Point defects in crystals that contain tellurium and their maximum shift of a host atom and outward shift of the neighbours

The table we put together listed the maximum shift of a host atom and outward shift of the neighbours of 10 point defects in crystals that contain tellurium, all calculated with PBE+D3(BJ) in VASP.

\begin{tabular}{lrrrr}
\hline
crystal & crystal structure & defect & max. shift of a host atom (Å) & mean outward shift of neighbours (Å) \\
\hline
Mo4TeSeS6 & P3m1 & S vacancy (site 2 of 6), cell of 35 atoms & 0.1 & 0.016 \\
W2MoTeS5 & Cm & S vacancy (site 2 of 5), cell of 26 atoms & 0.1 & -0.012 \\
Sn2TeSeS2 & P3m1 & Sn-on-Te antisite, −0.75\% biaxial strain in the (0001) plane, cell of 24 atoms & 0.4 & -0.015 \\
Bi2Sb2Te3Se3 & C2/m & Te-on-Bi antisite, cell of 30 atoms & 0.2 & -0.022 \\
BiTe & P-3m1 & Bi-on-Te antisite (site 3 of 3), cell of 36 atoms & 0.0 & -0.030 \\
Bi5SbTe6 & P3m1 & Te vacancy (site 2 of 6), cell of 35 atoms & 0.2 & -0.185 \\
Sb2As2Te3Se3 & Cm & Te vacancy (site 2 of 3), cell of 29 atoms & 0.3 & -0.211 \\
TaNbTe2Se2 & P-6m2 & Te vacancy, cell of 23 atoms & 0.3 & -0.243 \\
BiSbTe2S & Cm & Te vacancy (site 1 of 4), cell of 29 atoms & 0.5 & -0.248 \\
GaIn3Te2Se2 & P3m1 & In vacancy (site 1 of 3), cell of 31 atoms & 1.4 & -0.711 \\
\hline
\end{tabular}

The S vacancy in Mo4TeSeS6 stood out with the largest outward shift of the neighbours of the set, 0.016 Å, and the In vacancy in GaIn3Te2Se2 with the smallest outward shift of the neighbours, -0.711 Å. On the whole, maximum shift of a host atom and outward shift of the neighbours pulled in opposite directions here. Where the maximum shift of a host atom was larger, the outward shift of the neighbours was mostly smaller. An exception we marked was the Sn-on-Te antisite in Sn2TeSeS2. Its maximum shift of a host atom of 0.4 Å was larger than the 0.2 Å of the Te vacancy in Bi5SbTe6, but its outward shift of the neighbours of -0.015 Å came out larger than the -0.185 Å of the Te vacancy in Bi5SbTe6.